Here are 15 crystals that contain magnesium with their Young's modulus and volume per atom. Every value comes from a PBEsol calculation run in VASP 6.6.1.

| crystal | structure | Young's modulus (GPa) | volume per atom (Å³) |
|---|---|---|---|
| MgZrAl2O6 | P4/mmm | 306.93 | 9.50 |
| YMg2B6 | R-3m | 306.45 | 10.39 |
| MgPbO3 | R3c | 173.84 | 12.10 |
| CaMg2BiN | P4/mmm | 127.93 | 18.92 |
| MgBe3Se4 | P-43m | 88.35 | 19.10 |
| Mg2Ge | P-62m | 84.04 | 19.80 |
| Mg3PCl3 | Pm-3m | 92.39 | 19.94 |
| MgNi2Te3 | P6_322 | 65.04 | 20.14 |
| MgSc4ZnS8 | F-43m | 76.52 | 20.63 |
| MgZn3Cd2S6 | P31m | 62.78 | 21.54 |
| MgAl2Se4 | spinel | 72.74 | 22.08 |
| MgZnCd2S4 | Cm | 54.09 | 22.78 |
| MgCd3Se2S2 | Cmm2 | 44.16 | 25.89 |
| MgCd3Te2S2 | R3m | 39.09 | 28.88 |
| Mg3ZnTe4 | P-43m | 36.69 | 32.00 |

Mg3ZnTe4 has the largest volume per atom in the table, at 32.00 Å³, and MgZrAl2O6 the smallest, at 9.50 Å³. A larger volume per atom mostly comes with a lower Young's modulus. The trend does not hold for Mg3PCl3 and MgBe3Se4. With 19.94 Å³ against 19.10 Å³, Mg3PCl3 is the one whose volume per atom is larger, but its Young's modulus is higher (92.39 GPa against 88.35 GPa).